Films with (001) faces that contain carbon and their calculated work function and mean nearest-neighbour distance

The following table gives the calculated work function and mean nearest-neighbour distance for each of 12 films with (001) faces that contain carbon. All values were obtained with PBE in CP2K 2026.2.

| crystal | crystal structure | film | work function (eV) | mean nearest-neighbour distance (Å) |
|---|---|---|---|---|
| Ni3B2C(001) | – | 9 Å, C at the surface | 5.098 | 1.8862 |
| ScZr2C3(001) | I4/mmm | 6.9 Å | 4.566 | 2.2890 |
| TiC(001) | rock salt | 17.2 Å | 4.516 | 2.1305 |
| Hf3V2C5(001) | – | 12 Å, V at the surface | 4.499 | 2.1125 |
| TiTa2C3(001) | Immm | 9.4 Å | 4.146 | 2.1548 |
| Ta2NbC3(001) | Immm | 9.5 Å | 4.085 | 2.1660 |
| LaC2(001) | I4/mmm | 6.6 Å | 3.914 | 1.6941 |
| NbC(001) | rock salt | 13.3 Å | 3.800 | 2.1815 |
| HfNbC2(001) | – | 9 Å, Hf at the surface | 3.515 | 2.2166 |
| NbInC2(001) | – | 9 Å, In at the surface | 3.309 | 2.2353 |
| HfC(001) | rock salt | 4.6 Å | 3.090 | 2.2066 |
| Ti2NbCN2(001) | Immm | 4.6 Å | 3.063 | 2.1040 |

- The work function ranges from 3.063 eV for Ti2NbCN2(001) to 5.098 eV for Ni3B2C(001).
- No consistent connection between the mean nearest-neighbour distance and the work function can be discerned in these data.
- A comparison of Hf3V2C5(001) and Ti2NbCN2(001) is instructive. Their mean nearest-neighbour distances nearly coincide, at 2.1125 Å and 2.1040 Å, while their work functions are 4.499 eV and 3.063 eV.
- Grouping the table, we obtain a mean work function of 3.554 eV for the 5 crystals that contain niobium and of 4.261 eV for all others.